Calculated minimum direct gap, mean nearest-neighbour distance and effective electron mass of crystals of three elements

Below are calculated values of the minimum direct gap, mean nearest-neighbour distance and effective electron mass for 13 crystals of three elements. The method is LDA, and the program is Quantum ESPRESSO.

```
crystal                minimum direct gap (eV)  mean nearest-neighbour distance (Å)  electron mass (mₑ)
Sr2CaF6 (P-3m1)                           7.03                                2.365                0.52
ZrCdO3 (R-3)                              3.46                                2.067                0.53
Ge2SnO6 (C222)                            2.64                                1.746                0.39
Ba3CaO8 (R-3)                             2.57                                1.802                0.70
ZrSiO4 (Pmmn)                             2.50                                1.866                0.41
TiPdGe (half-Heusler)                     1.55                                2.526                1.14
Ca2PCl (R-3m)                             1.41                                2.808                0.41
ScNiAs (half-Heusler)                     1.34                                2.469                1.02
NaSbTe2 (R-3m)                            0.98                                3.070                0.13
CdPbSe2 (P-4m2)                           0.93                                2.692                0.28
CdPb2S3 (P-3m1)                           0.58                                2.802                0.26
GaAlSb2 (P-4m2)                           0.52                                2.629                0.11
YPtSb (half-Heusler)                      0.43                                2.804                0.06
```

The minimum direct gap is largest for Sr2CaF6, with 7.03 eV. It is smallest for YPtSb, with 0.43 eV. Most crystals with a larger minimum direct gap have a smaller mean nearest-neighbour distance. The rule is not strict. Compare Ca2PCl with GaAlSb2. The minimum direct gap is larger for Ca2PCl (1.41 eV) than for GaAlSb2 (0.52 eV). Still, the mean nearest-neighbour distance of Ca2PCl is larger, at 2.808 Å against 2.629 Å. Sr2CaF6 and Ba3CaO8 also depart from the trend. With 7.03 eV, Sr2CaF6 has a larger minimum direct gap than Ba3CaO8, which has 2.57 eV. The mean nearest-neighbour distance of Sr2CaF6 (2.365 Å) is still larger than the mean nearest-neighbour distance of Ba3CaO8 (1.802 Å). Among the crystals, 3 contain calcium. Their mean minimum direct gap is 3.67 eV, against 1.49 eV for the rest.